# Mean nearest-neighbour distance, density of states near the Fermi level and work function of films with (110) faces that contain tungsten

For 8 films with (110) faces that contain tungsten, the mean nearest-neighbour distance, density of states near the Fermi level and work function were calculated with r2SCAN using VASP 6.6.1, and the results are given below.

```
crystal       crystal structure    film  mean nearest-neighbour distance (Å)  DOS within 0.2 eV of the Fermi level (states/eV per atom)  work function (eV)
Cs2WCl6(110)              Fm-3m   3.6 Å                               2.6218                                                      1.741                 4.0
TaW(110)                   Cmme   6.6 Å                               2.6563                                                      1.106                 4.0
NbW4(110)                I4/mmm   4.5 Å                               2.5912                                                      1.059                 4.6
AuW(110)              CsCl type  18.1 Å                               2.7489                                                      0.978                 5.1
WMo2(110)                I4/mmm   8.9 Å                               2.6622                                                      0.809                 4.7
WMo(110)              CsCl type  17.8 Å                               2.7000                                                      0.582                 4.6
AlRu2W(110)             Heusler  10.7 Å                               2.5692                                                      0.526                 4.8
NbWGe4(110)                C2/m  12.4 Å                               2.6627                                                      0.438                 4.9
```

A larger work function is, as a rule, accompanied by a lower density of states near the Fermi level. The tendency does not hold for AuW(110) and WMo(110). Although the work function of AuW(110), 5.1 eV, is larger than that of WMo(110), 4.6 eV, its density of states near the Fermi level of 0.978 states/eV per atom is higher than the 0.582 states/eV per atom of WMo(110).